Calculations with PBEsol in the unnamed code gave the effective electron mass, c-axis lattice thermal conductivity at 300 K, volume per atom and effective hole mass listed here. The table holds 12 crystals of space group P3m1.

```json
[
  {"crystal": "Al5GaN6", "electron mass (mₑ)": 0.29, "c-axis lattice thermal conductivity at 300 K (W/(m K))": 59.03, "volume per atom (Å³)": 10.617, "hole mass (mₑ)": 0.76},
  {"crystal": "B3SbAsP", "electron mass (mₑ)": 0.33, "c-axis lattice thermal conductivity at 300 K (W/(m K))": 86.38, "volume per atom (Å³)": 14.258, "hole mass (mₑ)": 0.25},
  {"crystal": "Zn6Te3Se2S", "electron mass (mₑ)": 0.10, "c-axis lattice thermal conductivity at 300 K (W/(m K))": 5.58, "volume per atom (Å³)": 24.558, "hole mass (mₑ)": 0.24},
  {"crystal": "MgCd3Te2Se2", "electron mass (mₑ)": 0.08, "c-axis lattice thermal conductivity at 300 K (W/(m K))": 3.51, "volume per atom (Å³)": 30.848, "hole mass (mₑ)": 0.24},
  {"crystal": "Zn4Te2SeS", "electron mass (mₑ)": 0.10, "c-axis lattice thermal conductivity at 300 K (W/(m K))": 6.47, "volume per atom (Å³)": 24.269, "hole mass (mₑ)": 0.22},
  {"crystal": "ZnCdTe2", "electron mass (mₑ)": 0.07, "c-axis lattice thermal conductivity at 300 K (W/(m K))": 3.25, "volume per atom (Å³)": 30.981, "hole mass (mₑ)": 0.21},
  {"crystal": "Si11Ge", "electron mass (mₑ)": 0.27, "c-axis lattice thermal conductivity at 300 K (W/(m K))": 29.93, "volume per atom (Å³)": 20.245, "hole mass (mₑ)": 0.21},
  {"crystal": "MgCd5Te4Se2", "electron mass (mₑ)": 0.07, "c-axis lattice thermal conductivity at 300 K (W/(m K))": 2.83, "volume per atom (Å³)": 31.949, "hole mass (mₑ)": 0.21},
  {"crystal": "Zn3Te2S", "electron mass (mₑ)": 0.11, "c-axis lattice thermal conductivity at 300 K (W/(m K))": 7.77, "volume per atom (Å³)": 24.923, "hole mass (mₑ)": 0.19},
  {"crystal": "GaAlAs2", "electron mass (mₑ)": 0.07, "c-axis lattice thermal conductivity at 300 K (W/(m K))": 21.43, "volume per atom (Å³)": 22.749, "hole mass (mₑ)": 0.16},
  {"crystal": "Al2In4As5P", "electron mass (mₑ)": 0.03, "c-axis lattice thermal conductivity at 300 K (W/(m K))": 9.51, "volume per atom (Å³)": 25.836, "hole mass (mₑ)": 0.09},
  {"crystal": "AlIn5As3P3", "electron mass (mₑ)": 0.03, "c-axis lattice thermal conductivity at 300 K (W/(m K))": 13.85, "volume per atom (Å³)": 25.831, "hole mass (mₑ)": 0.08}
]
```

The c-axis lattice thermal conductivity at 300 K ranges from 2.83 W/(m K) for MgCd5Te4Se2 to 86.38 W/(m K) for B3SbAsP. Sort the crystals by volume per atom. The c-axis lattice thermal conductivity at 300 K then mostly falls along the list. So a larger volume per atom tends to go with a lower c-axis lattice thermal conductivity at 300 K.

The tendency does not hold for Al2In4As5P and Zn6Te3Se2S. The volume per atom is 25.836 Å³ for Al2In4As5P and 24.558 Å³ for Zn6Te3Se2S. The c-axis lattice thermal conductivity at 300 K is 9.51 W/(m K) for Al2In4As5P and 5.58 W/(m K) for Zn6Te3Se2S, so higher for Al2In4As5P. Group the crystals. 6 of them contain tellurium, with a mean c-axis lattice thermal conductivity at 300 K of 4.90 W/(m K). The others give a mean of 36.69 W/(m K).